Crystals that contain strontium: computed shear modulus and elastic constant C11

Calculated values of the shear modulus and elastic constant C11 are reported for 12 crystals that contain strontium. All calculations were performed with UPET at the PET-MAD-S 1.6 level.

| crystal | shear modulus (GPa) | C11 (GPa) |
|---|---|---|
| Sr2VAlO6 (Fm-3m) | 127 | 317.1 |
| Sr2LuVO6 (P4/mmm) | 82 | 285.1 |
| SrPt2 (cubic Laves) | 64 | 191.3 |
| Sr2NF (R-3m) | 41 | 121.6 |
| SrZrPt2Bi2 (R3m) | 31 | 133.3 |
| SrCdF4 (P4/nmm) | 26 | 125.5 |
| Sr2HfSe4 (I4/mmm) | 26 | 109.5 |
| SrSi2 (P4_332) | 25 | 77.2 |
| SrAgHSe (P4/nmm) | 25 | 94.6 |
| SrLi4TeC (R3m) | 21 | 70.4 |
| CsSrBrCl2 (P4/mmm) | 11 | 50.4 |
| BaSrCl2F2 (R-3m) | 8 | 48.2 |

- In most cases, the shear modulus is higher where the elastic constant C11 is higher.
- One counterexample is found in SrZrPt2Bi2, whose elastic constant C11 is higher than that of Sr2NF (133.3 GPa against 121.6 GPa) while its shear modulus is lower (31 GPa against 41 GPa).
- The elastic constants C11 range from 48.2 GPa for BaSrCl2F2 to 317.1 GPa for Sr2VAlO6.